The table lists the effective hole mass and band gap of 6 crystals of space group P3m1 that contain phosphorus, calculated with PBEsol in SIESTA 5.4.2. The crystal structures were relaxed beforehand with PBE. Unlike the other columns, the mean atomic mass follows directly from each formula.

```
crystal,hole mass (mₑ),mean atomic mass (u),band gap (eV)
ScAl2BP4,0.5,29,0.78
B3P2N,0.4,18,0.44
Al3InP4,0.4,40,1.40
Al2AsP,0.3,40,1.53
AlGa5P6,0.3,47,1.32
Ga2AsP,0.1,61,0.71
```

Where the effective hole mass is larger, the mean atomic mass is mostly lower. ScAl2BP4 departs from this pattern relative to B3P2N. Its effective hole mass is larger, 0.5 mₑ against 0.4 mₑ, while its mean atomic mass is higher, 29 u against 18 u. The effective hole mass is largest for ScAl2BP4 (0.5 mₑ) and smallest for Ga2AsP (0.1 mₑ).